This table covers 11 crystals that contain titanium. The columns give mean nearest-neighbour distance, minimum optical phonon frequency and density, calculated with PBEsol in CP2K 2026.2.

<table>
<tr><th>crystal</th><th>structure</th><th>mean nearest-neighbour distance (Å)</th><th>min. optical phonon at Γ (cm⁻¹)</th><th>density (g/cm³)</th></tr>
<tr><td>TiBi</td><td>NiAs type</td><td>2.8842</td><td>101</td><td>8.9</td></tr>
<tr><td>TiAl</td><td>WC type</td><td>2.8454</td><td>178</td><td>3.8</td></tr>
<tr><td>TiAlPt2</td><td>P4/mmm</td><td>2.6728</td><td>80</td><td>13.2</td></tr>
<tr><td>TiNiSi2</td><td>P4/mmm</td><td>2.5798</td><td>−75</td><td>5.4</td></tr>
<tr><td>Ti4PdPt3Ge4</td><td>P-43m</td><td>2.5661</td><td>106</td><td>9.3</td></tr>
<tr><td>HfTiSe4</td><td>Pc</td><td>2.5114</td><td>62</td><td>6.8</td></tr>
<tr><td>TiCoSi</td><td>half-Heusler</td><td>2.3906</td><td>220</td><td>5.3</td></tr>
<tr><td>ZrTiN2</td><td>P-6m2</td><td>2.1774</td><td>212</td><td>6.6</td></tr>
<tr><td>HfTi2CN2</td><td>P3m1</td><td>2.1559</td><td>147</td><td>8.4</td></tr>
<tr><td>TiMoN2</td><td>Pmm2</td><td>2.1374</td><td>259</td><td>7.4</td></tr>
<tr><td>TiWC2</td><td>P-6m2</td><td>2.0653</td><td>262</td><td>9.1</td></tr>
</table>

TiBi has the largest mean nearest-neighbour distance in the table, 2.8842 Å. The smallest mean nearest-neighbour distance belongs to TiWC2, with 2.0653 Å. Crystals with a higher minimum optical phonon frequency mostly have a smaller mean nearest-neighbour distance. TiAl and HfTiSe4 break the trend. The minimum optical phonon frequency is higher for TiAl (178 cm⁻¹) than for HfTiSe4 (62 cm⁻¹). The mean nearest-neighbour distance is larger for TiAl (2.8454 Å) than for HfTiSe4 (2.5114 Å). Phonon frequencies follow. By convention, imaginary frequencies appear with a negative sign. A structure with an imaginary frequency is not stable in this form.